## Density of states near the Fermi level and maximum atomic spin moment of crystals of space group P-6m2

I ran 7 crystals of space group P-6m2 through CP2K at the PBE level. The table gives their density of states near the Fermi level and maximum atomic spin moment. I didn't relax the structures with the method used here. They had been relaxed with PBE+D3(BJ) beforehand. The mean atomic mass follows from the formula alone. The calculations don't give it.

```
crystal    DOS within 0.2 eV of the Fermi level (states/eV per atom)  mean atomic mass (u)  max. spin moment of an atom (μB)
VSbAs2I2                                                         0.8                  96.1                              0.00
NbVS4                                                            0.9                  45.3                              0.00
TaFeP2Cl2                                                        0.4                  61.6                              0.73
VMoSe4                                                           0.2                  77.1                              1.13
VTeSe                                                            0.5                  85.8                              1.15
VBiTe4                                                           0.5                 128.4                              1.23
VBi2SbI2                                                         0.8                 140.7                              2.74
```

If you sort by mean atomic mass, the maximum atomic spin moment mostly rises along with it. A higher mean atomic mass tends to mean a larger maximum atomic spin moment. It doesn't hold for every pair. VSbAs2I2 has a mean atomic mass of 96.1 u and VMoSe4 one of 77.1 u. Still, the maximum atomic spin moment of VSbAs2I2 (0.00 μB) is smaller than that of VMoSe4 (1.13 μB).